### Films with (11-20) faces and their band gap, ionisation energy and electron affinity

Below you will find 10 films with (11-20) faces. Their band gap, ionisation energy and electron affinity were computed with PBE in SIESTA. Structure relaxation was done beforehand, using PBEsol.

```
crystal,crystal structure,film,band gap (eV),ionisation energy (eV),electron affinity (eV)
ScAlO3(11-20),R3c,7.6 Å,3.7,6.5,2.723
AlN(11-20),wurtzite,4.7 Å,2.1,5.4,3.231
Si2GeSn(11-20),P3m1,"6.1 Å, H-capped",1.9,5.0,3.148
CdAs2O6(11-20),P-31m,9.8 Å,1.5,7.5,5.929
GaInS3(11-20),R3c,9.5 Å,1.1,6.3,5.274
YAlInN3(11-20),P3m1,8.1 Å,0.9,3.7,2.791
Cd4As2S(11-20),P3m1,11.1 Å,0.6,4.9,4.263
Ge3Pb(11-20),P3m1,4.2 Å,0.5,4.6,4.109
RbCd4As3(11-20),R-3m,8.9 Å,0.3,3.9,3.666
MgTiAu2Ge2(11-20),R3m,4.3 Å,0.2,4.4,4.160
```

- Among these crystals, CdAs2O6(11-20) has the highest ionisation energy (7.5 eV) and YAlInN3(11-20) the lowest (3.7 eV).
- On the whole, a larger band gap goes with a higher ionisation energy in this table. Expect some exceptions.
- The tendency does not hold for AlN(11-20) and CdAs2O6(11-20). The band gap of AlN(11-20) is 2.1 eV and that of CdAs2O6(11-20) is 1.5 eV, but the ionisation energy of AlN(11-20) (5.4 eV) is lower than that of CdAs2O6(11-20) (7.5 eV).
- A further counterexample: Si2GeSn(11-20) has a larger band gap than GaInS3(11-20) (1.9 eV and 1.1 eV), yet the ionisation energy of Si2GeSn(11-20) is lower, at 5.0 eV against 6.3 eV for GaInS3(11-20).